Values of volume per atom, elastic constant C33 and formation energy for crystals of space group I4/mmm

The table below holds the volume per atom, elastic constant C33 and formation energy of 8 crystals of space group I4/mmm. All values were calculated with r2SCAN in the unnamed plane-wave code.

```
crystal   volume per atom (Å³)  C33 (GPa)  formation energy (eV/atom)
Zr3HfN4                 11.940     565.94                     -1.9303
HfTi2C3                 11.004     523.01                     -1.0232
Al2Pt                   14.993     377.66                     -0.7577
TiCo2Si2                12.558     366.32                     -0.5592
Al3Mo                   14.896     278.75                     -0.2922
Zn2AlCu5                12.254     156.85                     -0.1460
Cu2PtRh                 13.118     220.21                      0.0027
Cr2Al                   12.351     303.41                      0.0323
```

As a tendency, crystals whose formation energy is higher have a lower elastic constant C33. A counterexample is Cr2Al, whose formation energy of 0.0323 eV/atom is higher than the -0.1460 eV/atom of Zn2AlCu5, while its elastic constant C33, 303.41 GPa, is higher than the 156.85 GPa found for Zn2AlCu5. The elastic constant C33 of Zr3HfN4, 565.94 GPa, is the highest in the table, and that of Zn2AlCu5, 156.85 GPa, is the lowest.